**Calculated electron affinity, band gap and ionisation energy of films with (010) faces**

The table lists the electron affinity, band gap and ionisation energy of 9 films with (010) faces, calculated with HSE06@PBE in GPAW 26.7.0. These calculations used structures relaxed in advance with PBE.

\begin{tabular}{lrrrrr}
\hline
crystal & crystal structure & film & electron affinity (eV) & band gap (eV) & ionisation energy (eV) \\
\hline
Al4GaAsP4(010) & Cm & 7.9 Å & 3.975 & 2.1 & 6.1 \\
SiO2(010) & Pna2\_1 & 14.3 Å & 3.839 & 5.6 & 9.5 \\
Ga2S3(010) & Cc & 6.6 Å & 3.837 & 3.0 & 6.8 \\
K6Au6Ge3Te4Se8(010) & – & 10 Å, Te at the surface & 3.561 & 2.0 & 5.6 \\
GaAlN2(010) & Pmc2\_1 & 5.5 Å & 3.242 & 3.3 & 6.6 \\
HfO2(010) & Pca2\_1 & 5.1 Å & 3.218 & 5.2 & 8.4 \\
Li2AlGaO4(010) & C2/m & 7.2 Å & 2.931 & 4.2 & 7.2 \\
TlAgSe(010) & Pnma & 4.7 Å & 2.821 & 1.8 & 4.6 \\
K2NaAlAs2(010) & Ibam & 15.1 Å & 1.093 & 1.3 & 2.4 \\
\hline
\end{tabular}

In general, the ionisation energy is higher where the band gap is larger. Although GaAlN2(010) has a larger band gap than Ga2S3(010) (3.3 eV and 3.0 eV), its ionisation energy of 6.6 eV is lower than the 6.8 eV of Ga2S3(010).

The band gap ranges from 1.3 eV for K2NaAlAs2(010) to 5.6 eV for SiO2(010). For the 3 crystals that contain oxygen, the band gap averages 5.0 eV. The remaining crystals average 2.2 eV.